**Formation energy, mean nearest-neighbour distance and density computed for crystals that contain aluminium**

Calculations with r2SCAN in GPAW 26.7.0 give the formation energy, mean nearest-neighbour distance and density of the 13 crystals that contain aluminium shown in the table. Note on the columns: the mean atomic mass is obtained from the formula, not from the calculations.

```
crystal             formation energy (eV/atom)  mean nearest-neighbour distance (Å)  mean atomic mass (u)  density (g/cm³)
TiTaAl5W (P4/mmm)                        -0.25                               2.7695                 68.45             7.20
YAlNi (P-62m)                            -0.61                               2.6818                 58.19             5.36
AlMoGe (P3_212)                          -0.28                               2.6195                 65.19             7.25
Al8CuAg3 (C222)                           0.04                               2.6118                 50.25             4.99
Al2CuAgTe4 (Ama2)                        -0.37                               2.5990                 91.97             5.22
AlGaIn2Se4 (I-42m)                       -0.69                               2.5968                 80.28             5.13
Al2InSb2As (Cm)                          -0.34                               2.5723                 81.20             4.70
Al3In2SbAs4 (Cm)                         -0.46                               2.5171                 73.20             4.67
Al2Cu5Pt (R-3m)                          -0.29                               2.4817                 70.85             9.28
Hf3AlN2 (Immm)                           -0.94                               2.2580                 98.41            11.02
Ti3AlC2 (P6_3/mmc)                       -0.91                               2.2314                 32.43             4.25
Al3P2N (P3m1)                            -0.71                               2.1328                 26.15             2.56
Al2GaBN4 (Pmm2)                          -1.03                               1.8095                 23.82             4.15
```

Crystals with a higher formation energy tend to have a larger mean nearest-neighbour distance as well. The trend does not hold for every pair. Al2Cu5Pt has the higher formation energy (-0.29 eV/atom against -0.61 eV/atom), yet its mean nearest-neighbour distance is smaller than that of YAlNi (2.4817 Å against 2.6818 Å). Reading down the mean nearest-neighbour distance column, the largest value is that of TiTaAl5W, 2.7695 Å, and the smallest value is that of Al2GaBN4, 1.8095 Å.